For 15 crystals that contain yttrium, I ran PBE calculations in the unnamed code and collected the band gap, volume per atom, formation energy and density in the table below.

```
crystal       structure  band gap (eV)  volume per atom (Å³)  formation energy (eV/atom)  density (g/cm³)
YScSiGeO7            P1            4.5                 12.96                     −2.8676             4.04
YZr2Hf             P3m1            0.0                 24.94                      0.0679             7.49
YGaIn2Sb4          Pmm2            0.0                 27.89                     −0.1855             6.51
YSc2AlSi4O14         C2            4.2                 11.65                     −3.0572             3.51
YSc3BN5             R3m            0.0                 10.91                     −1.0524             4.63
LaYFe2O6         P4/mmm            0.0                 11.14                     −2.2622             6.49
Ba2YZn4O8          Cmmm            0.0                 14.38                     −1.9566             5.80
YMgBiSb          P4/nmm            0.0                 27.16                     −0.5653             6.78
YSc3AlGaN6           C2            1.0                 11.52                     −1.3050             4.86
YZr2Ti             P3m1            0.0                 23.71                      0.1312             5.59
KYAl2Au2             Cm            0.0                 22.96                     −0.3472             6.94
Ba2YCu4O8          Cmmm            0.0                 13.84                     −1.6671             5.96
YTaP2Cl2           R-3m            0.0                 21.95                     −0.5933             5.08
Lu2YAlN4            R3m            0.3                 12.57                     −1.4619             8.62
YPt2PbP          P4/nmm            0.0                 20.73                     −0.6118            11.49
```

There is a tendency for the formation energy to be higher where the volume per atom is larger. YScSiGeO7 and YSc3BN5 go against this: the volume per atom of YScSiGeO7 is larger (12.96 Å³ against 10.91 Å³), yet its formation energy is lower (−2.8676 eV/atom against −1.0524 eV/atom).

Ba2YZn4O8 and YSc3AlGaN6 are another exception: Ba2YZn4O8 has the larger volume per atom (14.38 Å³ against 11.52 Å³), yet its formation energy is lower, at −1.9566 eV/atom compared with −1.3050 eV/atom for YSc3AlGaN6. The extremes of the volume per atom are YGaIn2Sb4 at 27.89 Å³ and YSc3BN5 at 10.91 Å³.